Calculated defect formation energy and density of states near the Fermi level for point defects in crystals that contain germanium

For 11 point defects in crystals that contain germanium we now have defect formation energy and density of states near the Fermi level, calculated at the r2SCAN level in GPAW. They are all in the table.

| crystal | crystal structure | defect | defect formation energy (eV) | DOS within 0.4 eV of the Fermi level (states/eV per atom) |
|---|---|---|---|---|
| GeSb2Te4 | R-3m | Ge-on-Te antisite (next to 3 Sb and 3 Te), cell of 28 atoms | -0.065 | 0.39 |
| Si3GeSn2 | P3m1 | Sn vacancy (site 2 of 2), cell of 23 atoms | 0.121 | 0.26 |
| Ge3Sn | P3m1 | Sn-on-Ge antisite (site 5 of 6), cell of 32 atoms | 0.186 | 0.15 |
| In2GeTe4 | – | Ge vacancy, sheet, cell of 27 atoms | 0.737 | 0.51 |
| Si3Ge2Sn3C4 | Cm | Ge-on-Sn antisite (next to 4 C), cell of 36 atoms | 0.909 | 0.14 |
| Li2AuGe | F-43m | Li vacancy (next to 4 Au and 4 Li), cell of 31 atoms | 1.196 | 0.26 |
| W2Si3Ge | Amm2 | Ge vacancy, cell of 35 atoms | 1.824 | 0.29 |
| Si2Ge5Sn | P3m1 | Ge vacancy (next to 3 Si and 1 Sn), cell of 31 atoms | 1.890 | 0.20 |
| Ta2W2Si5Ge3 | Pm | Ta vacancy (next to 3 Ge and 7 Si), cell of 23 atoms | 3.602 | 0.30 |
| Si2GeSnC2 | P3m1 | Sn vacancy, cell of 23 atoms | 3.787 | 0.24 |
| W3MoSi7Ge | Pmm2 | Ge-on-W antisite (next to 1 Ge and 9 Si), cell of 24 atoms | 5.828 | 0.27 |

In this table, density of states near the Fermi level and defect formation energy don't show any clear relation. The 3 crystals that contain tungsten have a mean defect formation energy of 3.751 eV. For the others the mean is 1.095 eV. The Ge-on-W antisite in W3MoSi7Ge comes out with the highest defect formation energy, 5.828 eV. The lowest defect formation energy belongs to the Ge-on-Te antisite in GeSb2Te4, at -0.065 eV. All defects here are neutral. Their energies refer to atoms exchanged with the pure elements.